The table summarizes the volumes per atom computed for 19 crystals that contain silicon, using the r2SCAN method as implemented in GPAW 26.7.0. The mean atomic mass is not a calculated result but follows directly from the chemical formula.

| crystal | structure | mean atomic mass (u) | volume per atom (Å³) |
|---|---|---|---|
| Ti3AlSi | Pm-3m | 39.7 | 19.203 |
| AlMoSi | P3_212 | 50.3 | 14.208 |
| CoPt2RuSi4 | Pm | 82.8 | 13.876 |
| Si2Pb | P3m1 | 87.8 | 26.128 |
| Mg4SiGe | P4/nmm | 33.0 | 21.396 |
| Ni3PtSi3Ge | Pm | 66.0 | 13.118 |
| CoNiPdSi6 | P3m1 | 43.6 | 13.765 |
| Si7Ge | Amm2 | 33.7 | 20.519 |
| SiB6 | Pm-3m | 13.3 | 10.060 |
| Si3C | P3m1 | 24.1 | 14.780 |
| IrSi | CsCl type | 110.2 | 13.305 |
| NbCoSi | P-62m | 60.0 | 13.301 |
| Si2GePbO8 | P3m1 | 38.7 | 20.915 |
| Si2Ge3SnPbC | Pm | 76.5 | 22.704 |
| TaNbSi2 | R-3m | 82.5 | 16.957 |
| SiGeSn2O8 | I-4 | 38.8 | 10.057 |
| PtSi | Pmmn | 111.6 | 14.609 |
| TiVSi2 | Immm | 38.7 | 13.712 |
| Ti4PdPt3Si2Sn2 | Cmm2 | 98.1 | 18.254 |

For the crystals considered here, mean atomic mass and volume per atom vary largely independently of each other.